**Computed change in volume per atom, distance to the site's neighbours and density of states near the Fermi level in point defects in crystals that contain molybdenum**

The table lists 8 point defects in crystals that contain molybdenum with their change in volume per atom, distance to the site's neighbours and density of states near the Fermi level, all calculated with r2SCAN in the unnamed code.

| crystal | crystal structure | defect | change in volume (%) | mean distance to neighbours (Å) | DOS within 0.4 eV of the Fermi level (states/eV per atom) |
|---|---|---|---|---|---|
| TiTa4Mo5 | P4/mmm | V-doped, cell of 40 atoms | −0.411 | 2.72 | 0.89 |
| Ta5W4Mo | P4/mmm | Mn-doped, cell of 40 atoms | −0.975 | 2.73 | 0.67 |
| ZrMo2 | I4_1/amd | Nb-doped, −0.8% biaxial strain in the (001) plane, cell of 24 atoms | −0.531 | 3.15 | 0.56 |
| W2MoN3 | P3m1 | Sb-doped, cell of 48 atoms | 1.800 | 2.42 | 0.55 |
| WMo4 | C2/m | 3.57% Ta | 0.351 | 2.76 | 0.53 |
| MoN | P6_3/mmc | 6.25% O | 0.327 | 2.23 | 0.42 |
| NbMoN2 | P-6m2 | Ti-doped, cell of 36 atoms | −0.456 | 2.16 | 0.42 |
| WMoN2 | P6_3/mmc | S-doped, cell of 32 atoms | 2.827 | 2.32 | 0.42 |

No crystal here has a distance to the site's neighbours above that of Nb-doped ZrMo2, which is 3.15 Å, and none has one below that of Ti-doped NbMoN2, which is 2.16 Å. Sorting by distance to the site's neighbours roughly sorts by density of states near the Fermi level as well, in the same direction.

One case against the tendency: Nb-doped ZrMo2 has a distance to the site's neighbours of 3.15 Å and V-doped TiTa4Mo5 one of 2.72 Å, but the density of states near the Fermi level of Nb-doped ZrMo2 (0.56 states/eV per atom) is lower than that of V-doped TiTa4Mo5 (0.89 states/eV per atom). The mean distance to the site's neighbours is 2.28 Å for the 4 crystals that contain nitrogen and 2.84 Å for those that do not.